Surface energy and mean nearest-neighbour distance of films that contain lead

The table below lists the surface energy and mean nearest-neighbour distance of 9 films that contain lead, calculated with PBE in VASP.

```
crystal         crystal structure    film  surface energy (J/m²)  mean nearest-neighbour distance (Å)
BaPb(010)                    Cmcm  12.9 Å                   0.23                                3.439
Pb6Se5S(010)                 C2/m  13.1 Å                   0.27                                2.881
CdPbTe2(11-20)               R-3m   6.7 Å                   0.33                                2.942
SnPb2SeS2(010)                 Cm   6.4 Å                   0.37                                2.662
AgPb(110)               CsCl type   7.8 Å                   0.40                                3.122
SnPb4S5(11-20)               R-3m   6.3 Å                   0.47                                2.686
Pb2SeS(11-20)                R-3m   6.5 Å                   0.52                                2.940
Si2Ge3Pb(100)               I-4m2   4.1 Å                   0.58                                2.546
PbSb2O6(11-20)              P-31m  10.8 Å                   0.92                                2.034
```

- Where the mean nearest-neighbour distance is larger, the surface energy is usually lower.
- Compare AgPb(110) and Pb6Se5S(010). The mean nearest-neighbour distance of AgPb(110) (3.122 Å) is larger than that of Pb6Se5S(010) (2.881 Å), but the surface energy of AgPb(110) (0.40 J/m²) is higher than that of Pb6Se5S(010) (0.27 J/m²).
- The highest surface energy in the table, 0.92 J/m², is found for PbSb2O6(11-20). At the other end, BaPb(010) has the lowest surface energy, 0.23 J/m².